# Calculated elastic constant C11, volume per atom and elastic constant C12 for crystals of three elements

The following table gives the elastic constant C11, volume per atom and elastic constant C12 of 13 crystals of three elements. The values are results of PET-MAD-S 1.6 calculations carried out in UPET 0.3.1.

```
crystal,structure,C11 (GPa),volume per atom (Å³),C12 (GPa)
Cu2PdH2,I4/mmm,178.8,8.694,87.70
ScGaN2,R-3m,445.7,10.335,145.54
LiHgC12,P6/mmm,544.4,12.287,114.00
ZnIn2O4,spinel,216.0,12.673,122.48
Co2BrN,P-4m2,181.9,13.884,35.43
Ta4GeC3,P-43m,237.6,16.317,108.08
Pt4GePb,P-6m2,164.9,16.922,242.15
Sc3PbC,Pm-3m,195.4,18.805,38.23
CuPdSn2,R3,110.7,19.528,93.20
SiSnP2,I-42d,103.3,21.617,55.69
AlGa4As5,I-4m2,125.4,22.845,21.37
TaSiGe2,R3m,80.5,22.859,45.01
Ga5Sb4N,I-4,99.2,24.191,34.11
```

Sorting the table by volume per atom shows the elastic constant C11 decreasing for the most part. An exception is Ta4GeC3: its volume per atom is larger than that of Cu2PdH2 (16.317 Å³ against 8.694 Å³), yet its elastic constant C11 is higher (237.6 GPa against 178.8 GPa).

The elastic constant C11 ranges from 80.5 GPa for TaSiGe2 to 544.4 GPa for LiHgC12. For the 3 crystals that contain carbon, the mean elastic constant C11 comes to 325.8 GPa. The remaining crystals average 170.6 GPa.